We consider 12 films with (100) faces. Their minimum direct gap and ionisation energy were calculated with VASP at the PBE level and are listed below.

| crystal | crystal structure | film | minimum direct gap (eV) | ionisation energy (eV) |
|---|---|---|---|---|
| Cs2CdCl4(100) | I4/mmm | 8.1 Å | 3.36 | 5.832 |
| SiO2(100) | rutile | 16.9 Å | 4.55 | 8.510 |
| ZrO2(100) | P4_2/nmc | 12.7 Å | 3.33 | 5.550 |
| NbGaO4(100) | Cmmm | 13.1 Å | 1.44 | 7.252 |
| CsClO3(100) | Pmn2_1 | 9.8 Å | 5.29 | 6.251 |
| SiSn(100) | Pmma | 10.5 Å, H-capped | 1.03 | 4.518 |
| Si3C(100) | Fmm2 | 8.5 Å | 0.60 | 4.882 |
| ZnCd2S3(100) | I-4m2 | 6.1 Å | 1.81 | 5.854 |
| Ga2InAs3(100) | I-4m2 | 8.3 Å | 0.87 | 4.869 |
| PdPtS2(100) | – | 9 Å, S at the surface | 0.39 | 5.388 |
| Cd3Br4F2(100) | I4/mmm | 4.1 Å | 1.54 | 6.509 |
| Pb6Te2SeS3(100) | C2/m | 19.8 Å | 0.55 | 4.587 |

Of the crystals listed, CsClO3(100) has the largest minimum direct gap, 5.29 eV, and PdPtS2(100) the smallest, 0.39 eV. A tendency can be seen in the table: a higher ionisation energy mostly comes with a larger minimum direct gap.

Compare NbGaO4(100) with Cs2CdCl4(100). The ionisation energy is higher for NbGaO4(100) (7.252 eV, against 5.832 eV), while the minimum direct gap of NbGaO4(100) is smaller (1.44 eV, against 3.36 eV). Another case that does not follow the tendency concerns PdPtS2(100) and SiSn(100). PdPtS2(100) has the higher ionisation energy of the two (5.388 eV compared with 4.518 eV), whereas its minimum direct gap is smaller, at 0.39 eV compared with 1.03 eV for SiSn(100). The 4 crystals that contain oxygen have a mean minimum direct gap of 3.65 eV, while the others have one of 1.27 eV.